Comparing longitudinal speed of sound, Young's modulus and bulk modulus across crystals of space group Cmmm

This table covers 17 crystals of space group Cmmm. For each one it gives the longitudinal speed of sound, Young's modulus and bulk modulus. We calculated these with MACE-MPA-0, using MACE.

```
crystal     longitudinal speed of sound (km/s)  Young's modulus (GPa)  bulk modulus (GPa)
CsKFe4As4                                4.149                  71.02                58.0
CoCu2Pt                                  4.521                 166.60               167.0
MnFePdPt                                 4.529                 166.85               157.2
ZrW                                      4.632                 141.89               192.4
Fe2CoPt                                  5.211                 217.33               208.2
TaNbW4                                   5.325                 307.78               320.0
CaZnO2                                   5.339                  43.28                83.2
HfTaO4                                   5.699                 174.83               222.7
NbReW                                    5.812                 352.17               354.5
CoNi2Cu                                  5.956                 240.75               192.4
Fe2Ni9Pd                                 5.994                 235.96               202.1
Fe5Ni                                    6.022                 209.36               180.7
HfCr3N4                                  6.064                 208.43               208.7
MnFe2Ni5                                 6.082                 248.99               181.2
YWO4                                     6.179                 181.93               169.0
ZrNbNi4Si4                               6.564                 213.56               176.5
TiSiO4                                  10.410                 382.31               248.5
```

In most cases, a higher bulk modulus goes with a higher Young's modulus. There may be exceptions. HfTaO4 does not fit the trend when compared with MnFe2Ni5. It has the higher bulk modulus of the two (222.7 GPa and 181.2 GPa). However, its Young's modulus is lower (174.83 GPa and 248.99 GPa). The 3 crystals that contain niobium have a mean Young's modulus of 291.17 GPa. For the rest, the mean is 192.11 GPa.